I calculated the density and lattice parameter a of 13 crystals with the spinel structure that contain oxygen with SevenNet-0, running SevenNet 0.13.0, and set out the values in the table below. Unlike the other columns, the mean atomic mass requires no calculation of the kind described here, since it is fixed by the formula.

| crystal | density (g/cm³) | a (Å) | mean atomic mass (u) |
|---|---|---|---|
| Ga2CoO4 | 5.7 | 8.467 | 37.48 |
| MgGa2O4 | 5.0 | 8.460 | 32.54 |
| In2CuO4 | 6.5 | 9.020 | 51.03 |
| Al2CuO4 | 4.4 | 8.162 | 25.93 |
| MgAl2O4 | 3.5 | 8.171 | 20.32 |
| Cr2CoO4 | 4.9 | 8.479 | 32.42 |
| MgNi2O4 | 4.7 | 8.331 | 29.38 |
| Cr2NiO4 | 4.9 | 8.475 | 32.38 |
| MnAl2O4 | 4.0 | 8.306 | 24.70 |
| Al2CoO4 | 4.3 | 8.179 | 25.27 |
| MgRh2O4 | 6.0 | 8.662 | 42.02 |
| CoNi2O4 | 5.6 | 8.309 | 34.33 |
| ZnCr2O4 | 5.1 | 8.473 | 33.34 |

By and large, mean atomic mass and lattice parameter a move in the same direction in this table. Consider CoNi2O4 and Cr2NiO4. The mean atomic mass is 34.33 u for CoNi2O4 and 32.38 u for Cr2NiO4, so CoNi2O4 has the higher mean atomic mass. Its lattice parameter a, however, is smaller: 8.309 Å, as against 8.475 Å. The lattice parameter a ranges from 8.162 Å for Al2CuO4 to 9.020 Å for In2CuO4. The 4 crystals that contain aluminium have a mean lattice parameter a of 8.204 Å, the others one of 8.520 Å.